## Films with (010) faces: calculated electron affinity, band gap and ionisation energy

Below are 14 films with (010) faces. For each one, VASP 6.6.1 calculations at the PBE level give the electron affinity, band gap and ionisation energy shown.

```
crystal           crystal structure    film  electron affinity (eV)  band gap (eV)  ionisation energy (eV)
Y2Sc3N5(010)                   Immm   9.4 Å                   3.113           0.20                    3.31
Ga3Sb2As(010)                  Imm2  19.3 Å                   4.365           0.16                    4.53
Ca2PbO4(010)                   Pbam   9.9 Å                   3.634           1.60                    5.24
Al2GaIn2As5(010)                 Cm   6.3 Å                   4.650           0.47                    5.12
Al2GaInP4(010)                   Cm   7.9 Å                   4.113           1.44                    5.56
Ba2TaBiO6(010)                 C2/m   9.1 Å                   3.459           1.01                    4.47
BaAl2Si2(010)                  Pnma   4.3 Å                   3.196           0.45                    3.65
Mg2ZnCdO4(010)                 Amm2  16.0 Å                   4.630           0.97                    5.60
Al2Ga2InAs5(010)                 Cm   8.2 Å                   3.953           1.16                    5.12
HfO2(010)                    Pca2_1  15.2 Å                   3.479           3.57                    7.05
AgBiS(010)                     Pnma   6.6 Å                   4.290           0.53                    4.82
PbCO3(010)                     Pnma   7.9 Å                   3.198           3.56                    6.75
Sb2Te2S(010)                   C2/m   4.1 Å                   3.664           1.50                    5.17
Ge2Sn2Te3Se(010)                 Cm   4.3 Å                   3.896           0.73                    4.63
```

HfO2(010) has the largest band gap in the table, 3.57 eV, and Ga3Sb2As(010) has the smallest, 0.16 eV. You can see a tendency for the band gap to be larger where the ionisation energy is higher.

Al2GaIn2As5(010) and Ba2TaBiO6(010) go against the tendency. The ionisation energy of Al2GaIn2As5(010) is higher (5.12 eV, compared with 4.47 eV), and still its band gap is smaller: 0.47 eV compared with 1.01 eV. You find a further exception in Mg2ZnCdO4(010) and Sb2Te2S(010). Although Mg2ZnCdO4(010) has the higher ionisation energy, 5.60 eV compared with 5.17 eV for Sb2Te2S(010), its band gap of 0.97 eV is smaller than the 1.50 eV of Sb2Te2S(010). If you average the band gap over the 5 crystals that contain oxygen, you get 2.14 eV. For the remaining crystals you get 0.74 eV.